The table summarizes r2SCAN+D3(BJ) results from VASP 6.6.1 for the effective electron mass, formation energy and band gap of 8 crystals that contain tellurium. The mean atomic mass in the table requires no calculation, since it follows from the formula.

\begin{tabular}{lrrrrr}
\hline
crystal & structure & electron mass (mₑ) & formation energy (eV/atom) & mean atomic mass (u) & band gap (eV) \\
\hline
TeSe11 & C2 & 0.215 & 0.0030 & 83 & 0.96 \\
TeH8C13 & P2/c & 6.728 & 0.0429 & 13 & 2.26 \\
TeCl2 & rutile & 0.655 & -0.3677 & 66 & 1.11 \\
Ag2TeO3 & Pma2 & 0.718 & -0.6181 & 65 & 1.67 \\
Bi4Sb2Te9 & C2/m & 0.125 & -0.2214 & 149 & 0.59 \\
Bi2Sb2Te5Se & R3m & 0.163 & -0.2185 & 138 & 0.47 \\
Bi2TeS2 & I4\_1md & 0.574 & -0.1639 & 122 & 1.40 \\
BiSb3Te2Se4 & Pm & 0.134 & -0.2359 & 115 & 0.59 \\
\hline
\end{tabular}

The band gap spans from 0.47 eV for Bi2Sb2Te5Se up to 2.26 eV for TeH8C13. Looking down the table, the crystals with a larger band gap mostly show a larger effective electron mass as well. Bi4Sb2Te9 does not fit this tendency: its band gap is larger than that of Bi2Sb2Te5Se (0.59 eV against 0.47 eV), yet its effective electron mass is smaller (0.125 mₑ against 0.163 mₑ). Splitting the table helps here: the 3 crystals that contain antimony average 0.55 eV in band gap, the remaining ones 1.48 eV.